This table covers 8 crystals that contain zirconium. It gives their elastic constant C12 and formation energy, calculated with PBE. The program was the unnamed code. Unlike the other columns, the mean atomic mass follows from the formula.

```
crystal       structure  C12 (GPa)  mean atomic mass (u)  formation energy (eV/atom)
ZrZn2       cubic Laves       69.3                  74.0                     -0.2818
ZrGeN2             R-3m       78.1                  48.0                     -0.5247
Zr3Ta2C5           R-3m      129.6                  69.6                     -0.8577
ZrHfC2           P4/mmm      130.5                  73.4                     -0.9536
ZrTi2Pb3O9         P4mm       76.7                  63.5                     -2.3513
ZrHfGe2O8           I-4      162.1                  45.2                     -2.5253
Ba3ZrSn2O9        P-3m1       81.3                  59.0                     -2.5595
ZrO2           P4_2/nmc      210.9                  41.1                     -3.3847
```

As a rule, the elastic constant C12 is lower where the formation energy is higher. The rule is not strict. Compare Zr3Ta2C5 and ZrTi2Pb3O9. The formation energy of Zr3Ta2C5 is higher: -0.8577 eV/atom against -2.3513 eV/atom. But its elastic constant C12 is higher: 129.6 GPa against 76.7 GPa.

ZrO2 has the highest elastic constant C12 in the table, 210.9 GPa. ZrZn2 has the lowest elastic constant C12, 69.3 GPa. Compare ZrHfGe2O8 and Ba3ZrSn2O9. Formation energy: -2.5253 eV/atom and -2.5595 eV/atom. Elastic constant C12: 162.1 GPa and 81.3 GPa. Similar formation energy, different elastic constant C12.